The table holds calculated maximum zone-centre phonon frequency without LO shift, lattice parameter a and density. It covers 7 crystals with the spinel structure. The calculations used SevenNet-l3i5 in SevenNet 0.13.0. The mean atomic mass is not a calculated result. It follows from the formula.

```json
[
  {"crystal": "Mn2NiTe4", "max. phonon at Γ, no LO shift (cm⁻¹)": 219, "mean atomic mass (u)": 97.0, "a (Å)": 11.010, "density (g/cm³)": 6.758},
  {"crystal": "NiRh2O4", "max. phonon at Γ, no LO shift (cm⁻¹)": 603, "mean atomic mass (u)": 46.9, "a (Å)": 8.615, "density (g/cm³)": 6.824},
  {"crystal": "Cu2SnO4", "max. phonon at Γ, no LO shift (cm⁻¹)": 541, "mean atomic mass (u)": 44.3, "a (Å)": 8.702, "density (g/cm³)": 6.246},
  {"crystal": "Li2WO4", "max. phonon at Γ, no LO shift (cm⁻¹)": 879, "mean atomic mass (u)": 37.4, "a (Å)": 8.599, "density (g/cm³)": 5.468},
  {"crystal": "Ti2GeO4", "max. phonon at Γ, no LO shift (cm⁻¹)": 404, "mean atomic mass (u)": 33.2, "a (Å)": 8.821, "density (g/cm³)": 4.497},
  {"crystal": "Sc2ZnO4", "max. phonon at Γ, no LO shift (cm⁻¹)": 582, "mean atomic mass (u)": 31.3, "a (Å)": 8.806, "density (g/cm³)": 4.266},
  {"crystal": "LiCu2F4", "max. phonon at Γ, no LO shift (cm⁻¹)": 392, "mean atomic mass (u)": 30.0, "a (Å)": 8.708, "density (g/cm³)": 4.225}
]
```

In most cases a higher maximum zone-centre phonon frequency without LO shift goes with a smaller lattice parameter a. This is a tendency, not a law. Compare Ti2GeO4 and LiCu2F4. The maximum zone-centre phonon frequency without LO shift of Ti2GeO4 is higher: 404 cm⁻¹ against 392 cm⁻¹. But its lattice parameter a is larger: 8.821 Å against 8.708 Å. Of all entries, Li2WO4 has the highest maximum zone-centre phonon frequency without LO shift: 879 cm⁻¹. At the other end is Mn2NiTe4, with 219 cm⁻¹.